## Surface energy and mean nearest-neighbour distance of films with (110) faces

Using PET-OMAD-S as implemented in UPET 0.3.1, the surface energy and mean nearest-neighbour distance of 21 films with (110) faces were calculated. The results are shown below.

```
crystal        crystal structure    film  surface energy (J/m²)  mean nearest-neighbour distance (Å)
Mo(110)                      bcc  20.1 Å                    3.0                               2.6747
TiAlRu2(110)             Heusler   4.3 Å                    2.5                               2.4794
V(110)                       bcc  12.6 Å                    2.4                               2.4923
CuW(110)                  P4/mmm   3.7 Å                    2.4                               2.4733
Ta2AlCu(110)                Pmmm   4.6 Å                    2.0                               2.6559
Hf2ZnRe(110)             Heusler   9.2 Å                    2.0                               2.7351
GaN(110)               rock salt  10.5 Å                    1.9                               2.0433
ZrHfC2(110)               P4/mmm   6.9 Å                    1.9                               2.2592
FeSi2(110)              fluorite   3.8 Å                    1.7                               2.2634
BAs(110)             zinc blende  15.2 Å                    1.6                               2.0477
VZn2Au(110)               P4/mmm   5.8 Å                    1.4                               2.5859
CuAu(110)                 P4/mmm  12.3 Å                    1.4                               2.6509
HfTiN2(110)               P4/mmm   8.8 Å                    1.3                               2.1132
Si3GeC2(110)              C222_1   4.5 Å                    1.3                               1.9059
MgTaN2(110)               P4/mmm   6.5 Å                    1.2                               2.1095
Sc3InN4(110)              P4/mmm   6.8 Å                    1.2                               2.1976
AlAs(110)            zinc blende  12.2 Å                    0.8                               2.4429
Mg2Sn(110)          antifluorite  11.9 Å                    0.7                               2.8878
Li2S(110)           antifluorite  10.1 Å                    0.6                               2.4022
InSb(110)            zinc blende   7.0 Å                    0.4                               2.8187
Cs2PtBr6(110)              Fm-3m  15.6 Å                    0.1                               2.7411
```

The mean nearest-neighbour distance ranges from 1.9059 Å for Si3GeC2(110) to 2.8878 Å for Mg2Sn(110). For the crystals listed, the mean nearest-neighbour distance and the surface energy appear to be unrelated in any clear way. Hf2ZnRe(110) and Cs2PtBr6(110) differ little in mean nearest-neighbour distance (2.7351 Å and 2.7411 Å) but clearly in surface energy (2.0 J/m² and 0.1 J/m²).